# Table of band gaps: crystals that contain oxygen

For 16 crystals that contain oxygen, the band gaps were calculated with r2SCAN, using GPAW 26.7.0. The values are collected below. Structural relaxation was done first, with PBE, and the calculations here were run on the resulting structures. Unlike the other columns, the mean atomic mass comes from the formula, not from the calculations.

```
crystal                    band gap (eV)  mean atomic mass (u)
WMoCO (P3m1)                         0.0                    77
MgZn2CdO4 (Amm2)                     1.1                    41
TaAgO3 (R3c)                         2.2                    67
SrZrHfPbO6 (R3m)                     4.1                    66
MgGa2SiO6 (P-6m2)                    0.9                    29
LaLuTa2O8 (P2)                       4.5                    67
ZrGe3O8 (C222)                       2.8                    36
MnAs2O6 (P-31m)                      1.0                    33
Sr2ZrSnO6 (P4/mmm)                   3.1                    48
SiGeO4 (C222_1)                      4.9                    27
Sc3InO6 (R3)                         4.4                    35
Ba2LuNbO6 (Fm-3m)                    3.4                    64
LiSbO2 (R-3m)                        0.8                    40
CaTiO3 (cubic perovskite)            2.3                    27
CoP2O6 (C2/c)                        2.0                    24
ZnCdSn2O6 (R3)                       1.7                    51
```

There is no clear connection here between the band gap and the mean atomic mass.